## Table of outward shift of the neighbours and density of states near the Fermi level for point defects in crystals that contain niobium

The table below lists the outward shift of the neighbours and density of states near the Fermi level of 9 point defects in crystals that contain niobium, calculated with LDA in GPAW 26.7.0.

```
crystal	crystal structure	defect	mean outward shift of neighbours (Å)	DOS within 0.4 eV of the Fermi level (states/eV per atom)
TiNbCo4	F-43m	Co-on-Ti antisite, cell of 24 atoms	-0.043	1.422
Ti4TaNb2Al9	Pmmm	Al-on-Ti antisite (site 2 of 4), cell of 32 atoms	-0.009	0.592
NbSiC2	P6_3mc	C vacancy (next to 1 Nb and 3 Si), cell of 31 atoms	-0.101	0.450
NbS2	–	Nb vacancy, sheet, cell of 35 atoms	-0.032	0.425
TiNbO4	Cmmm	O vacancy (next to 2 Nb and 1 Ti), cell of 23 atoms	-0.123	0.392
NbAlRu2	Heusler	Ru-on-Al antisite, cell of 32 atoms	0.037	0.346
TiNbAlC	P-3m1	Nb-on-Ti antisite, cell of 32 atoms	0.015	0.340
TiTaNbC3	I4mm	C vacancy (next to 1 Nb, 1 Ta and 4 Ti), cell of 29 atoms	0.117	0.327
Ta2NbC3	P-3m1	Nb vacancy, cell of 23 atoms	0.030	0.278
```

In general, the outward shift of the neighbours tends to be smaller where the density of states near the Fermi level is higher, though not in every case. For the Al-on-Ti antisite in Ti4TaNb2Al9 (density of states near the Fermi level 0.592 states/eV per atom, outward shift of the neighbours -0.009 Å) and the O vacancy in TiNbO4 (density of states near the Fermi level 0.392 states/eV per atom, outward shift of the neighbours -0.123 Å), the tendency fails: the higher density of states near the Fermi level belongs to the Al-on-Ti antisite in Ti4TaNb2Al9, yet its outward shift of the neighbours is larger.